This table covers 7 crystals that contain rhodium. The columns give density, formation energy and mean nearest-neighbour distance, calculated with MACE-MPA-0 in MACE. The column for mean atomic mass is not a result of the calculations. It is taken from the formula.

```
crystal       structure  density (g/cm³)  formation energy (eV/atom)  mean atomic mass (u)  mean nearest-neighbour distance (Å)
Al3Rh             P-6m2            5.086                      -0.411                 45.96                               2.5825
AlCoRh             P3m1            7.971                      -0.271                 62.94                               2.5169
Ti3AlRh4          Im-3m            8.298                      -0.835                 72.78                               2.6646
RhAs2            P2_1/c            7.798                      -0.499                 84.25                               2.4571
Pd3Rh        Cu3Au type           11.612                       0.072                105.54                               2.7739
Rh3IrSb4Se4          R3            8.847                      -0.531                108.66                               2.5841
HfRhGe            P-62m           11.781                      -0.897                118.01                               2.6278
```

The density is highest for HfRhGe (11.781 g/cm³) and lowest for Al3Rh (5.086 g/cm³). A higher density mostly goes with a higher mean atomic mass. Compare AlCoRh and RhAs2. For AlCoRh, the density is 7.971 g/cm³, for RhAs2 it is 7.798 g/cm³. So the density of AlCoRh is higher. But the mean atomic mass of AlCoRh, 62.94 u, is lower than that of RhAs2, 84.25 u. The mean density is 7.118 g/cm³ for the 3 crystals that contain aluminium. It is 10.009 g/cm³ for the rest.